Table of ionisation energy, minimum direct gap and electron affinity for films that contain sulfur

This exercise uses 14 films that contain sulfur. Their ionisation energy, minimum direct gap and electron affinity come from calculations with PBE0@PBE in GPAW 26.7.0. Structure relaxation was done earlier, with PBE.

| crystal | crystal structure | film | ionisation energy (eV) | minimum direct gap (eV) | electron affinity (eV) |
|---|---|---|---|---|---|
| BaSrS2(001) | – | 12 Å, Ba at the surface | 4.866 | 3.9 | 0.947 |
| SnPbTeS(11-20) | R3m | 4.4 Å | 5.426 | 2.6 | 3.008 |
| Mg3TeSeS(11-20) | P3m1 | 4.3 Å | 7.086 | 4.6 | 2.599 |
| ZnCd2Te2S(010) | Cm | 6.6 Å | 6.432 | 3.1 | 3.304 |
| AlAgSeS(010) | Cc | 12.5 Å | 6.948 | 3.5 | 3.540 |
| Na2Bi2TeS3(010) | Cm | 6.3 Å | 5.448 | 1.8 | 3.637 |
| PtS(101) | P4_2/mmc | 15.3 Å | 6.749 | 2.2 | 4.594 |
| La2SO2(11-20) | P-3m1 | 10.2 Å | 5.260 | 4.5 | 0.868 |
| Cd4SeS3(010) | Cm | 8.5 Å | 7.046 | 3.3 | 3.756 |
| SrS(001) | – | 12 Å, Sr at the surface | 5.657 | 4.3 | 1.317 |
| Ge4Se5S3(100) | C2 | 10.2 Å | 6.635 | 2.9 | 3.779 |
| ZnCdSeS(11-20) | P3m1 | 8.2 Å | 7.072 | 3.5 | 3.548 |
| CdHgS2(11-20) | R3m | 8.4 Å | 6.807 | 2.6 | 4.192 |
| Al2SeS(100) | Pmn2_1 | 5.6 Å | 5.751 | 2.5 | 3.774 |

There is a trend. A larger minimum direct gap tends to go with a smaller electron affinity. Compare Cd4SeS3(010) and SnPbTeS(11-20). The minimum direct gap is larger for Cd4SeS3(010), 3.3 eV against 2.6 eV. Still, the electron affinity of Cd4SeS3(010) is larger, 3.756 eV against 3.008 eV. The tendency fails for CdHgS2(11-20) and Na2Bi2TeS3(010) too. For CdHgS2(11-20), the minimum direct gap is 2.6 eV. For Na2Bi2TeS3(010), it is 1.8 eV. So CdHgS2(11-20) has the larger minimum direct gap. But the electron affinity of CdHgS2(11-20) is 4.192 eV, and that of Na2Bi2TeS3(010) is 3.637 eV. The electron affinity of CdHgS2(11-20) is therefore larger. Of all the crystals, Mg3TeSeS(11-20) has the largest minimum direct gap. It is 4.6 eV. At the other end stands Na2Bi2TeS3(010), with 1.8 eV.